## Crystals of space group P-3m1: band gaps

Using SIESTA 5.4.2 with vdW-DF-cx, the band gaps were calculated for 6 crystals of space group P-3m1. The table shows the results. Before these calculations, the structures had been relaxed with another method, rVV10. The mean atomic mass is not a result of the calculations. It follows directly from the formula.

```
crystal      band gap (eV)  mean atomic mass (u)
Lu2Ge2O5             0.743                 63.91
InAuB2C2             0.000                 59.57
LiInAu2B4C4          0.000                 50.58
In2Ge2O5             0.272                 50.54
LiAuB2C2             0.000                 41.59
Sc2Ge2O5             0.991                 35.02
```

No clear connection between mean atomic mass and band gap appears among the crystals listed. Grouping the crystals helps here: the 3 that contain germanium have a mean band gap of 0.669 eV, the rest a mean of 0.000 eV.